### Effective electron mass and band gap calculated for crystals that contain lithium

Calculated values of effective electron mass and band gap are given below for 14 crystals that contain lithium. All were obtained with PW91 using SIESTA.

| crystal | structure | electron mass (mₑ) | band gap (eV) |
|---|---|---|---|
| BaLiF3 | cubic perovskite | 0.6 | 6.679 |
| Li2Al3AuO6 | C2/m | 0.7 | 2.405 |
| Ba2LiAgF6 | Fm-3m | 0.5 | 2.723 |
| Li2Al3AgO6 | C2/m | 0.4 | 2.413 |
| Li4AgCl5 | Immm | 0.6 | 2.976 |
| LiZnAlF6 | P312 | 0.6 | 5.819 |
| LiScHf2O6 | Pmm2 | 0.9 | 3.373 |
| LiBO2 | P2_1/c | 0.6 | 5.428 |
| Li2SnF6 | P-31m | 0.8 | 4.432 |
| Na5LiF6 | P-3m1 | 0.6 | 6.232 |
| K5LiF6 | P-3m1 | 0.6 | 5.987 |
| Na3LiI4 | P-43m | 0.4 | 4.024 |
| Li4H3IO3 | P2_1/m | 0.5 | 4.422 |
| NaLiS | half-Heusler | 0.3 | 3.067 |

The band gap and the effective electron mass do not appear to be related in any clear way here. Among the crystals listed, BaLiF3 has the largest band gap, at 6.679 eV, and Li2Al3AuO6 the smallest, at 2.405 eV. The effective electron mass is 0.7 mₑ for Li2Al3AuO6 and 0.4 mₑ for Li2Al3AgO6, a clear difference, even though the band gap is almost the same (2.405 eV and 2.413 eV).